Calculated formation energy, band gap, mean nearest-neighbour distance and density for crystals that contain silver

This table gives calculated values of the formation energy, band gap, mean nearest-neighbour distance and density for 12 crystals that contain silver. All calculations were carried out with HSE06 in the unnamed plane-wave code.

```
crystal             formation energy (eV/atom)  band gap (eV)  mean nearest-neighbour distance (Å)  density (g/cm³)
InAg3 (I4/mmm)                          −0.074            0.0                                2.973             9.74
InCuAg2 (I4/mmm)                        −0.027            0.0                                2.885             9.47
Zr4Ti4CdAg3 (I4mm)                      −0.050            0.0                                2.850             7.07
Ag5Pt3 (R-3m)                           −0.041            0.0                                2.827            14.23
CuAg5Sn6 (R-3)                           0.081            0.0                                2.753             8.03
Zn2AlAgTe4 (I-42m)                      −0.554            2.0                                2.658             5.39
MnCuAgSiTe4 (I-4)                       −0.320            1.3                                2.605             5.42
Al4AgAu2Pt (P2_1)                       −0.514            0.0                                2.541             9.94
Al8AgAu4Pt3 (P1)                        −0.657            0.0                                2.529            10.63
GaAg2BSe3S (P1)                         −0.393            2.1                                2.192             5.53
AgBS2 (I-42d)                           −0.325            3.0                                2.099             4.71
LiAgB2O4 (I-4)                          −1.883            4.4                                1.675             4.91
```

InAg3 has the largest mean nearest-neighbour distance in the table, at 2.973 Å, whereas the smallest mean nearest-neighbour distance belongs to LiAgB2O4, at 1.675 Å. The mean nearest-neighbour distance and the band gap broadly move in opposite directions. A crystal with a larger mean nearest-neighbour distance will usually have a smaller band gap, though not always. Zn2AlAgTe4 and Al8AgAu4Pt3 go against this tendency. The mean nearest-neighbour distance is larger for Zn2AlAgTe4 (2.658 Å) than for Al8AgAu4Pt3 (2.529 Å), whereas the band gap of Zn2AlAgTe4, 2.0 eV, is larger than that of Al8AgAu4Pt3, 0.0 eV.

Not all of these crystals are necessarily obtainable in practice. Some exist only on paper, and calculations like these cannot settle the question.